Computed bulk modulus, Debye temperature and elastic constant C13 of crystals that contain zirconium

Each row is one of 8 crystals that contain zirconium. The columns give the bulk modulus, Debye temperature and elastic constant C13. These are calculated values, obtained with SevenNet-0 in SevenNet 0.13.0.

```
crystal             bulk modulus (GPa)  elastic Debye temperature (K)  C13 (GPa)
MgZrNi2Sb2 (R3m)                102.28                            269      82.62
ZrNb2Mn8Al (P3m1)               180.10                            276     157.60
Ba2ZrTaO6 (P4/mmm)              155.22                            439      89.28
ZrMnO3 (R3c)                    142.33                            477     100.62
Zr2HfCN2 (P-3m1)                244.98                            505     175.43
ZrHfTiN3 (P3m1)                 269.78                            517     217.94
ZrGe2O6 (P-31m)                 200.96                            631     136.35
ZrAlC2 (R-3m)                   187.96                            670      86.44
```

Sorting by bulk modulus roughly sorts by Debye temperature too. Crystals with a higher bulk modulus mostly have a higher Debye temperature. ZrNb2Mn8Al is an exception. Its bulk modulus is higher than that of ZrMnO3 (180.10 GPa against 142.33 GPa). Yet its Debye temperature is lower: 276 K against 477 K. The Debye temperature is highest for ZrAlC2 and lowest for MgZrNi2Sb2. The values are 670 K and 269 K.